## The elastic constant C13, Young's modulus, minimum optical phonon frequency and Debye temperature of crystals of space group R3

For 13 crystals of space group R3, the elastic constant C13, Young's modulus, minimum optical phonon frequency and Debye temperature come from calculations with MACE-MPA-0 in MACE 0.3.16. The table collects them.

| crystal | C13 (GPa) | Young's modulus (GPa) | min. optical phonon at Γ (cm⁻¹) | elastic Debye temperature (K) |
|---|---|---|---|---|
| Co3RhSi4 | 165 | 302.01 | 138 | 598 |
| Pt3RuSi3Ge | 155 | 68.90 | 56 | 196 |
| ScRu2BiO6 | 151 | 104.46 | 109 | 327 |
| Be4CdAu3 | 122 | 115.11 | 68 | 270 |
| Ti2MnCdO6 | 103 | 151.35 | 127 | 490 |
| SrHfFe2O6 | 85 | 148.19 | 103 | 428 |
| ScGa5N6 | 74 | 212.75 | 134 | 566 |
| Ru4Si3Ge | 73 | 266.25 | 119 | 489 |
| Sc2AlInS6 | 53 | 85.62 | 86 | 374 |
| LiPb2BiO6 | 42 | 96.71 | 93 | 289 |
| In8AsP7 | 40 | 67.10 | 54 | 258 |
| Na3AsH6O7 | 26 | 53.55 | 112 | 440 |
| NaLiNbSbS6 | 7 | 28.44 | 59 | 219 |

As a tendency, the Debye temperature is higher in crystals whose Young's modulus is higher. Be4CdAu3 and Na3AsH6O7 break the tendency. With 115.11 GPa, Be4CdAu3 has a higher Young's modulus than Na3AsH6O7, which has 53.55 GPa. Yet the Debye temperature of Be4CdAu3, 270 K, is lower than that of Na3AsH6O7, 440 K. The mean Young's modulus is 212.39 GPa for the 3 crystals that contain silicon, and 106.33 GPa for the others.